**Computed band gap and electron affinity for a set of single layers**

The table below lists the band gap and electron affinity of 9 single layers, calculated with PBEsol in Quantum ESPRESSO 7.5. The crystal structures used in these calculations had previously been relaxed with LDA.

| crystal | band gap (eV) | electron affinity (eV) |
|---|---|---|
| SnO | 3.02 | 2.59 |
| Pb2SeS | 1.29 | 3.01 |
| GeS | 1.18 | 3.26 |
| GeSe | 0.80 | 3.37 |
| PbI2 | 2.46 | 3.74 |
| Pb4I7Br | 2.45 | 3.82 |
| PbIBr | 2.33 | 4.01 |
| PbBr2 | 2.69 | 4.15 |
| Cd2SeS | 0.41 | 4.51 |

Of all entries, Cd2SeS has the largest electron affinity and SnO the smallest electron affinity, at 4.51 eV and 2.59 eV respectively. Within this set, the band gap offers no reliable guide to the electron affinity. Taking separately the 3 crystals that contain bromine, one finds a mean electron affinity of 3.99 eV for them and of 3.41 eV for the rest.